Below are 11 crystals that contain aluminium. For each one, GPAW calculations at the r2SCAN level give the transverse speed of sound, elastic constant C11 and mean nearest-neighbour distance shown.

```json
[
  {"crystal": "AlRh", "structure": "CsCl type", "transverse speed of sound (km/s)": 3.5, "C11 (GPa)": 318.74, "mean nearest-neighbour distance (Å)": 2.5893},
  {"crystal": "NbAlRu2", "structure": "Heusler", "transverse speed of sound (km/s)": 3.8, "C11 (GPa)": 436.28, "mean nearest-neighbour distance (Å)": 2.6678},
  {"crystal": "Al2Ru", "structure": "I4/mmm", "transverse speed of sound (km/s)": 4.6, "C11 (GPa)": 319.07, "mean nearest-neighbour distance (Å)": 2.5903},
  {"crystal": "AlCdCuHgSe4", "structure": "I-4", "transverse speed of sound (km/s)": 1.9, "C11 (GPa)": 78.08, "mean nearest-neighbour distance (Å)": 2.4763},
  {"crystal": "AlRu2Mo", "structure": "Heusler", "transverse speed of sound (km/s)": 3.1, "C11 (GPa)": 342.49, "mean nearest-neighbour distance (Å)": 2.6374},
  {"crystal": "AlNi", "structure": "CsCl type", "transverse speed of sound (km/s)": 3.7, "C11 (GPa)": 230.58, "mean nearest-neighbour distance (Å)": 2.4822},
  {"crystal": "LiMgAl", "structure": "half-Heusler", "transverse speed of sound (km/s)": 1.9, "C11 (GPa)": 45.09, "mean nearest-neighbour distance (Å)": 2.7242},
  {"crystal": "ZrAlCu2", "structure": "Heusler", "transverse speed of sound (km/s)": 2.8, "C11 (GPa)": 189.41, "mean nearest-neighbour distance (Å)": 2.6885},
  {"crystal": "AlPd", "structure": "CsCl type", "transverse speed of sound (km/s)": 2.7, "C11 (GPa)": 210.82, "mean nearest-neighbour distance (Å)": 2.6478},
  {"crystal": "AlGaAu", "structure": "half-Heusler", "transverse speed of sound (km/s)": 1.9, "C11 (GPa)": 137.54, "mean nearest-neighbour distance (Å)": 2.6145},
  {"crystal": "AlP", "structure": "NiAs type", "transverse speed of sound (km/s)": 4.3, "C11 (GPa)": 197.23, "mean nearest-neighbour distance (Å)": 2.5228}
]
```

In general, a higher transverse speed of sound goes with a higher elastic constant C11 in this table. AlP and AlRu2Mo go against the tendency. The transverse speed of sound of AlP is higher (4.3 km/s, compared with 3.1 km/s), and still its elastic constant C11 is lower: 197.23 GPa compared with 342.49 GPa.